# Calculated volume per atom, Poisson's ratio and minimum optical phonon frequency for crystals that contain hafnium

This table covers 16 crystals that contain hafnium. It shows volume per atom, Poisson's ratio and minimum optical phonon frequency. Each value is a SevenNet-l3i5 result from SevenNet.

| crystal | structure | volume per atom (Å³) | Poisson's ratio | min. optical phonon at Γ (cm⁻¹) |
|---|---|---|---|---|
| BaSrHf2O6 | Fm-3m | 14.53 | 0.2470 | -107.7 |
| Zr2Hf4C3N3 | Pm | 12.35 | 0.2585 | 94.1 |
| SrHf2PbO6 | Fm-3m | 14.29 | 0.2700 | -151.2 |
| Hf3Ti5N8 | P-4m2 | 10.50 | 0.2865 | 100.4 |
| Ba2ScHfO6 | Fm-3m | 14.93 | 0.2867 | 55.8 |
| HfTi4N5 | R-3m | 10.03 | 0.2905 | 96.3 |
| Zr2Hf3B4N | R3m | 13.84 | 0.2940 | 80.7 |
| ZrHfN2 | P4/mmm | 11.96 | 0.2950 | 140.2 |
| HfTi3Si8 | C222 | 14.64 | 0.3159 | 121.9 |
| Hf2TiMoSi4 | Pm | 15.82 | 0.3170 | 102.6 |
| HfVO4 | P-42_1m | 11.49 | 0.3236 | 95.6 |
| HfPbO2F2 | R3m | 14.23 | 0.3259 | 67.0 |
| Hf2TiNbO8 | P2/m | 12.13 | 0.3302 | 21.0 |
| HfMoCN | P4/mmm | 11.38 | 0.3304 | -166.5 |
| Hf2TaWO8 | Cmm2 | 12.65 | 0.3385 | 65.6 |
| Sc2HfSiO7 | Cm | 13.34 | 0.3404 | 96.4 |

Knowing the minimum optical phonon frequency of a crystal here does not help predict its volume per atom. HfTi4N5 and Sc2HfSiO7 have nearly the same minimum optical phonon frequency, 96.3 cm⁻¹ and 96.4 cm⁻¹. Their volume per atom differs clearly: 10.03 Å³ against 13.34 Å³. Of all the crystals here, ZrHfN2 has the highest minimum optical phonon frequency. Its value is 140.2 cm⁻¹. The lowest minimum optical phonon frequency is that of HfMoCN, -166.5 cm⁻¹.

Some entries in the table are negative. These are imaginary frequencies, written with a minus sign. They tell us that the structure is unstable as given.